Surface energy and mean nearest-neighbour distance of films that contain indium

The table lists the surface energy and mean nearest-neighbour distance of 14 films that contain indium, all calculated with PET-OMAD-S+D3(BJ) in UPET.

\begin{tabular}{lrrrr}
\hline
crystal & crystal structure & film & surface energy (J/m²) & mean nearest-neighbour distance (Å) \\
\hline
InCuO2(10-10) & R-3m & 5.7 Å & 1.6 & 1.8559 \\
Al2GaInN4(010) & Cm & 6.5 Å & 2.2 & 1.8731 \\
InAlN2(100) & Pna2\_1 & 8.6 Å & 2.1 & 1.8908 \\
In2O3(10-11) & R-3c & 6.9 Å & 1.3 & 2.1027 \\
YScInN3(11-20) & P3m1 & 5.0 Å & 2.8 & 2.1592 \\
CuInS2(110) & I-42d & 3.9 Å & 0.7 & 2.2826 \\
YIn2N3(010) & Immm & 9.6 Å & 1.4 & 2.2989 \\
AlGaInP3(11-20) & P3m1 & 4.0 Å & 0.9 & 2.3295 \\
Al2InP3(11-20) & P3m1 & 4.0 Å & 1.0 & 2.3326 \\
In5SbP4(11-20) & R3m & 4.2 Å & 0.7 & 2.5210 \\
In2AsP(11-20) & R3m & 6.3 Å & 0.9 & 2.5540 \\
InAs(110) & zinc blende & 8.6 Å & 0.8 & 2.6096 \\
In5SbAs4(11-20) & R3m & 8.7 Å & 0.7 & 2.6316 \\
Ga4InSb5(11-20) & R3m & 6.6 Å & 0.7 & 2.6418 \\
\hline
\end{tabular}

The mean surface energy is 2.1 J/m² for the 4 crystals that contain nitrogen and 0.9 J/m² for all the others. Surface energy and mean nearest-neighbour distance roughly move against each other: where the surface energy is higher, the mean nearest-neighbour distance is mostly smaller. Compare In2AsP(11-20) and CuInS2(110). The surface energy of In2AsP(11-20) is higher (0.9 J/m² against 0.7 J/m²), but its mean nearest-neighbour distance is larger (2.5540 Å against 2.2826 Å). YScInN3(11-20) and InCuO2(10-10) likewise go against the tendency. Although YScInN3(11-20) has a higher surface energy than InCuO2(10-10) (2.8 J/m² and 1.6 J/m²), the mean nearest-neighbour distance of YScInN3(11-20) is larger (2.1592 Å and 1.8559 Å).